Table of maximum atomic spin moment and density of states at the Fermi level, crystals of space group P4/mmm that contain oxygen

Calculations with PBEsol in VASP gave maximum atomic spin moment and density of states at the Fermi level for 6 crystals of space group P4/mmm that contain oxygen. The results are listed below. The mean atomic mass comes from the formula, not from the calculations.

```
crystal,mean atomic mass (u),max. spin moment of an atom (μB),DOS at the Fermi level (states/eV per atom)
VPb2BiO6,77.0,0.93,0.173
VPb2AsO6,63.6,1.04,0.243
Mn4Co4CO,48.3,2.46,1.051
BaSrMn2O6,43.1,2.65,0.343
ZnFeO2,38.3,3.61,0.612
Ca2TiCrO6,27.6,1.75,0.313
```

Crystals with a larger maximum atomic spin moment mostly have a higher density of states at the Fermi level as well. BaSrMn2O6 and Mn4Co4CO break the trend. The maximum atomic spin moment is larger for BaSrMn2O6 (2.65 μB) than for Mn4Co4CO (2.46 μB). The density of states at the Fermi level is lower for BaSrMn2O6 (0.343 states/eV per atom) than for Mn4Co4CO (1.051 states/eV per atom).